### Crystals that contain nitrogen: calculated minimum optical phonon frequency and bulk modulus

We calculate the minimum optical phonon frequency and bulk modulus of 8 crystals that contain nitrogen with PET-OMat-S in UPET 0.3.1, and the table below gives the results.

```
crystal,structure,min. optical phonon at Γ (cm⁻¹),bulk modulus (GPa)
ZrNb4N5,R-3m,86.5,263.8
Ga2InAsN2,P3m1,57.1,94.3
TaVN,P4/nmm,92.0,269.3
Sc7AlN8,C2/m,140.9,196.4
Ta5NbN6,Imm2,150.4,310.3
Sr3Mg3N4,P2/m,53.6,66.4
Hf4AlN3,P6_3/mmc,35.4,188.7
HfTa2NbN4,Pmm2,136.8,306.9
```

The minimum optical phonon frequency tends to rise with the bulk modulus: where the bulk modulus is higher, the minimum optical phonon frequency is mostly higher too. The tendency does not hold for TaVN and Sc7AlN8. Although TaVN has the higher bulk modulus of the two, 269.3 GPa against 196.4 GPa, its minimum optical phonon frequency of 92.0 cm⁻¹ is lower than the 140.9 cm⁻¹ of Sc7AlN8.

Averaged over the 3 crystals that contain tantalum, the bulk modulus is 295.5 GPa, against 161.9 GPa for the remaining crystals. Ta5NbN6 has the highest bulk modulus in the table, 310.3 GPa, and Sr3Mg3N4 has the lowest bulk modulus, 66.4 GPa.